### Maximum shift of a host atom, outward shift of the neighbours and defect formation energy in point defects in crystals that contain nitrogen

Here we compare maximum shift of a host atom, outward shift of the neighbours and defect formation energy for 14 point defects in crystals that contain nitrogen. The values come from calculations with PET-OMat-S, run in UPET 0.3.1.

| crystal | crystal structure | defect | max. shift of a host atom (Å) | mean outward shift of neighbours (Å) | defect formation energy (eV) |
|---|---|---|---|---|---|
| InAlN2 | I-42d | Al-on-In antisite, cell of 32 atoms | 0.20 | -0.20 | -2.437 |
| TiTa2N3 | I4/mmm | Ti-on-Ta antisite, cell of 30 atoms | 0.04 | -0.01 | -1.824 |
| ScCu2N2Cl | P-6m2 | N vacancy, cell of 23 atoms | 1.28 | 0.22 | -1.294 |
| GaBSbN | P3m1 | Ga vacancy, cell of 35 atoms | 0.42 | 0.42 | -0.178 |
| In2PN | R3m | P vacancy, cell of 27 atoms | 0.38 | -0.18 | 0.276 |
| YIn3N4 | Pm-3m | N vacancy (next to 4 In and 2 Y), cell of 31 atoms | 0.07 | 0.02 | 1.150 |
| ZnSiN2 | P3m1 | Zn-on-Si antisite, cell of 36 atoms | 0.23 | 0.23 | 1.875 |
| ZrTi2N3 | I4/mmm | Ti vacancy, cell of 29 atoms | 0.15 | 0.09 | 2.763 |
| ScAlInN3 | P3m1 | In-on-Al antisite, cell of 24 atoms | 0.12 | 0.11 | 3.252 |
| AlInBN3 | Cm | N vacancy (site 5 of 6), cell of 35 atoms | 0.23 | 0.05 | 3.554 |
| AlGa2In2N5 | R3m | Ga vacancy (site 2 of 2), cell of 39 atoms | 0.13 | 0.12 | 4.246 |
| Si3N4 | P6_3/m | N-on-Si antisite, cell of 28 atoms | 0.24 | -0.01 | 7.029 |
| SiGe2Sn3N8 | Pm | Sn vacancy (site 1 of 3), cell of 27 atoms | 0.37 | 0.07 | 7.696 |
| Hf3Si3N8 | R3 | Hf vacancy, cell of 27 atoms | 0.31 | 0.07 | 10.899 |

At the top of the range is the N vacancy in ScCu2N2Cl, with the largest maximum shift of a host atom: 1.28 Å. At the bottom is the Ti-on-Ta antisite in TiTa2N3, with 0.04 Å. Compare maximum shift of a host atom with outward shift of the neighbours. No clear pattern emerges in this table. All defects here are neutral. Energies refer to atoms exchanged with the pure elements.